Calculated band gap and density of crystals of space group P3m1

This table collects calculated band gap and density for 11 crystals of space group P3m1, obtained with revPBE in GPAW 26.7.0.

\begin{tabular}{lrr}
\hline
crystal & band gap (eV) & density (g/cm³) \\
\hline
TaMoN & 0.000 & 12.257 \\
Y2MgAu2Sn & 0.000 & 8.101 \\
SiGePb2C4 & 0.265 & 7.748 \\
Hg2TeSe & 0.000 & 7.226 \\
HfSiC2 & 1.224 & 7.056 \\
Ge2Sn & 0.000 & 5.114 \\
GaBPN & 0.361 & 4.206 \\
SiGe2 & 0.470 & 4.160 \\
Al2InP3 & 1.451 & 3.151 \\
SiC & 1.756 & 3.116 \\
AlBP2 & 0.558 & 2.522 \\
\hline
\end{tabular}

In general, the density is lower where the band gap is larger. The tendency does not hold for SiGePb2C4 and Ge2Sn. Although SiGePb2C4 has a larger band gap, 0.265 eV against 0.000 eV, its density of 7.748 g/cm³ is higher than the 5.114 g/cm³ of Ge2Sn.

Another exception concerns HfSiC2 and GaBPN. The band gap of HfSiC2 is larger (1.224 eV against 0.361 eV), but its density is higher (7.056 g/cm³ against 4.206 g/cm³ for GaBPN). The density ranges from 2.522 g/cm³ for AlBP2 to 12.257 g/cm³ for TaMoN. Crystals that contain phosphorus, 3 in number, have a mean density of 3.293 g/cm³, while the rest average 6.847 g/cm³.